### Mean nearest-neighbour distance and surface energy of films with (111) faces

The mean nearest-neighbour distance and surface energy of 8 films with (111) faces were calculated with PET-OMAD-S, using UPET, and are collected in the table.

```
crystal       crystal structure    film  mean nearest-neighbour distance (Å)  surface energy (J/m²)
Pt(111)                     fcc  15.9 Å                                2.762                  1.594
K(111)                      bcc  21.4 Å                                4.419                  0.106
Al(111)                     fcc   9.2 Å                                2.834                  0.952
W(111)                      bcc   6.4 Å                                2.601                  3.834
Ta(111)                     bcc   8.5 Å                                2.696                  2.830
Cs2SnI6(111)              Fm-3m  13.3 Å                                3.111                  0.040
Mo(111)                     bcc   6.4 Å                                2.576                  3.283
Ga2Au(111)         antifluorite  14.1 Å                                2.618                  0.645
```

The mean nearest-neighbour distance of K(111), 4.419 Å, is the largest mean nearest-neighbour distance in the set. At the other end lies Mo(111), with 2.576 Å. The data show a tendency for the surface energy to be lower in crystals whose mean nearest-neighbour distance is larger. Comparing Pt(111) with Ga2Au(111) gives a counterexample. The mean nearest-neighbour distance of Pt(111) (2.762 Å) exceeds that of Ga2Au(111) (2.618 Å), while the surface energy of Pt(111) (1.594 J/m²) is higher than that of Ga2Au(111) (0.645 J/m²).